Calculated band gap, elastic constant C12, density and volume per atom of crystals that contain aluminium

The table below holds the band gap, elastic constant C12, density and volume per atom of 12 crystals that contain aluminium, obtained from AM05 calculations performed in SIESTA.

```
crystal    structure  band gap (eV)  C12 (GPa)  density (g/cm³)  volume per atom (Å³)
YAlN2         P4/mmm           0.42       68.0            4.979                  12.0
ScAlN2        P4/mmm           0.57       57.8            4.163                  10.0
ZnAl4Cu         I422           0.00       65.5            4.338                  15.1
GaAlAs2        P-4m2           1.13       25.6            4.418                  23.2
AlRh       CsCl type           0.00      160.2            8.194                  13.2
YAlN2           R-3m           0.55      130.2            5.258                  11.4
ScAlN2          R-3m           0.66      116.7            4.241                   9.8
Al2SbP         P-4m2           0.62       26.1            3.443                  24.9
Ba2TaAlO6      Fm-3m           3.56      118.5            7.590                  12.7
LiAl           Fd-3m           0.00       40.9            1.778                  15.8
AlCo       CsCl type           0.00      138.7            6.320                  11.3
Al4AsP3        P-4m2           1.32       32.1            2.683                  21.3
```

In most cases, the elastic constant C12 is higher where the density is higher. GaAlAs2 departs from this trend: its density of 4.418 g/cm³ exceeds the 4.163 g/cm³ of ScAlN2 (P4/mmm), yet its elastic constant C12 of 25.6 GPa is lower than the 57.8 GPa of ScAlN2 (P4/mmm).